The table lists the volume per atom and formation energy of 11 crystals of space group I4/mcm, calculated with PBE in VASP 6.6.1. The calculations do not produce the mean atomic mass. It follows from the formula.

```
crystal     volume per atom (Å³)  formation energy (eV/atom)  mean atomic mass (u)
Fe4NiB2As                  10.00                       -0.22                    47
CaMnO3                     10.54                       -2.30                    29
Mn2CrSiC                   10.72                       -0.21                    40
YCo9Si4                    12.08                       -0.49                    52
TbNi9Ge4                   13.13                       -0.39                    70
BaMn9Ge4                   14.26                       -0.07                    66
Nb4FeSi2Ge                 15.59                       -0.50                    70
Ta5Si3                     16.04                       -0.61                   124
Nb5Sn3                     19.74                       -0.06                   103
Tm5Co2Bi                   24.18                       -0.37                   146
Nd5Co2As                   25.00                       -0.37                   114
```

The lowest formation energy belongs to CaMnO3 (-2.30 eV/atom), the highest formation energy to Nb5Sn3 (-0.06 eV/atom). In this table, the volume per atom and the formation energy show no clear relation.

Compared with measurements, PBE usually gives slightly larger volumes and therefore slightly lower densities.